## Computed volume per atom and density of states near the Fermi level across crystals of four elements

I run PBE calculations in VASP for 19 crystals of four elements, and the table shows the resulting volume per atom and density of states near the Fermi level.

| crystal | structure | volume per atom (Å³) | DOS within 0.2 eV of the Fermi level (states/eV per atom) |
|---|---|---|---|
| MgZnHg2O4 | Pmmm | 13.0 | 0.154 |
| ZrHf3C3N | Pmmm | 12.5 | 0.182 |
| PdIrSiGe | Pmn2_1 | 15.5 | 0.214 |
| BaSrTi2S6 | P4/mmm | 22.2 | 0.251 |
| In2CuAg4Au | Pmm2 | 18.3 | 0.317 |
| NbSi4SnC4 | Imm2 | 13.4 | 0.340 |
| NiPdSiGe | P2_1/m | 14.5 | 0.362 |
| Hf2TiNb2N5 | I4mm | 11.0 | 0.368 |
| Al3CuPtRh | P4mm | 13.9 | 0.368 |
| NbVWSi6 | P2 | 13.7 | 0.378 |
| NbTlGeC | R3m | 21.7 | 0.410 |
| MgTiOs2C4 | P4mm | 12.0 | 0.474 |
| Li2PbPN | P4/mmm | 15.6 | 0.522 |
| Cd3CoCu3Ag | P4mm | 15.9 | 0.560 |
| Hf2NbMoSi4 | Pmmm | 16.4 | 0.636 |
| Ni3Cu2AgGe2 | Pmm2 | 13.0 | 0.661 |
| SrCaCo2O4 | I4/mmm | 12.6 | 0.721 |
| ScCo2CuS4 | P4/mmm | 15.6 | 0.729 |
| K2Pb2CS | P3m1 | 29.6 | 0.801 |

Hf2TiNb2N5 has the smallest volume per atom, 11.0 Å³, and K2Pb2CS the largest, 29.6 Å³. In this table, the density of states near the Fermi level does not follow the volume per atom in any clear way.